For 9 crystals that contain tungsten, the volume per atom and density were calculated with PET-MAD-S 1.6 in UPET and are given in the table.

| crystal | structure | volume per atom (Å³) | density (g/cm³) |
|---|---|---|---|
| V2WC3 | P-62c | 9.613 | 9.3 |
| TaWN2 | Imm2 | 10.440 | 15.6 |
| TaWMo2N4 | P3m1 | 12.183 | 10.4 |
| BaCdW2O8 | I-4 | 14.531 | 7.1 |
| TaWMo4P6 | Pmm2 | 14.665 | 8.8 |
| Ti3Ru2W | P4/mmm | 15.006 | 9.8 |
| TiAl6W | Cmmm | 15.118 | 5.4 |
| TiWGe2 | Pmm2 | 15.661 | 10.0 |
| W2GeSn3 | Cm | 18.254 | 12.1 |

The values of density span from 15.6 g/cm³ for TaWN2 down to 5.4 g/cm³ for TiAl6W. In this set, the density does not follow the volume per atom in any clear way. The density equals the mean atomic mass divided by the volume per atom. With the mass in u and the volume in Å³, multiplying by 1.6605 gives the density in g/cm³. With a volume per atom of 15.006 Å³, Ti3Ru2W is close to TiAl6W at 15.118 Å³. The density of Ti3Ru2W, 9.8 g/cm³, differs clearly from the 5.4 g/cm³ of TiAl6W. The 3 crystals that contain tantalum have a mean density of 11.6 g/cm³. The others have a mean density of 8.9 g/cm³.